# Change in volume per atom, distance to the site's neighbours and density of states near the Fermi level for point defects in crystals that contain lanthanum

Here is what I got for 7 point defects in crystals that contain lanthanum. The table lists their change in volume per atom, distance to the site's neighbours and density of states near the Fermi level, all calculated with r2SCAN in VASP.

```
crystal   crystal structure                      defect  change in volume (%)  mean distance to neighbours (Å)  DOS within 0.4 eV of the Fermi level (states/eV per atom)
La8Pt5Ir                I-4                    12.5% Hf                 -3.07                           2.7689                                                      0.752
LiLaCdP2               Pmmm                      25% Ga                 -1.13                           2.7459                                                      0.256
LaRu3B2              P6/mmm                       25% Y                 -0.84                           3.1594                                                      0.665
LaTe              rock salt  Br-doped, cell of 32 atoms                 -0.81                           3.2454                                                      0.689
La3Al11                Immm                    4.55% Zn                 -0.35                           2.9250                                                      0.306
LaCu2Si2             I4/mmm  As-doped, cell of 25 atoms                  0.71                           2.5519                                                      0.231
LaCoO3                 R-3c  Sn-doped, cell of 40 atoms                  5.41                           2.0375                                                      0.173
```

Crystals with a higher density of states near the Fermi level mostly have a smaller change in volume per atom, though not in every case. I'd point to Br-doped LaTe and LiLaCdP2 with 25% Ga as one exception. The density of states near the Fermi level is 0.689 states/eV per atom for Br-doped LaTe and 0.256 states/eV per atom for LiLaCdP2 with 25% Ga, while the change in volume per atom is -0.81 % for Br-doped LaTe and -1.13 % for LiLaCdP2 with 25% Ga, so the change in volume per atom of Br-doped LaTe is larger despite its higher density of states near the Fermi level. I get the largest change in volume per atom for Sn-doped LaCoO3, 5.41 %, and the smallest change in volume per atom for La8Pt5Ir with 12.5% Hf, -3.07 %.